### Minimum direct gap and surface energy for a set of films that contain phosphorus

We report the minimum direct gap and surface energy of 12 films that contain phosphorus, calculated at the r2SCAN level with VASP.

| crystal | crystal structure | film | minimum direct gap (eV) | surface energy (J/m²) |
|---|---|---|---|---|
| Ga3Sb2P(010) | Imm2 | 18.7 Å | 0.632 | 0.564 |
| Cs4CdAsP(11-20) | R3m | 15.5 Å | 0.759 | 0.232 |
| BaCd2P2(11-20) | P-3m1 | 6.7 Å | 0.840 | 0.694 |
| Al2PN(100) | P-4m2 | 5.3 Å | 1.242 | 1.335 |
| CdGeP2(110) | I-42d | 4.0 Å | 1.435 | 0.604 |
| AlGa3As2P2(010) | Cm | 9.8 Å | 1.566 | 0.847 |
| AlGa2In2P5(010) | Cm | 7.9 Å | 1.837 | 0.811 |
| MgGeP2(010) | Pna2_1 | 16.3 Å | 1.887 | 0.704 |
| In5Sb2AsP2(11-20) | R3m | 4.4 Å | 1.919 | 0.404 |
| CaZn2P2(11-20) | P-3m1 | 4.0 Å | 2.073 | 0.809 |
| Ga2InAsP2(010) | Cm | 4.0 Å | 2.198 | 0.601 |
| Al5AsP4(100) | Imm2 | 3.9 Å | 2.710 | 0.798 |

In this set, the minimum direct gap spans 0.632 eV (Ga3Sb2P(010)) to 2.710 eV (Al5AsP4(100)). Across these crystals, the minimum direct gap gives little guide to the surface energy.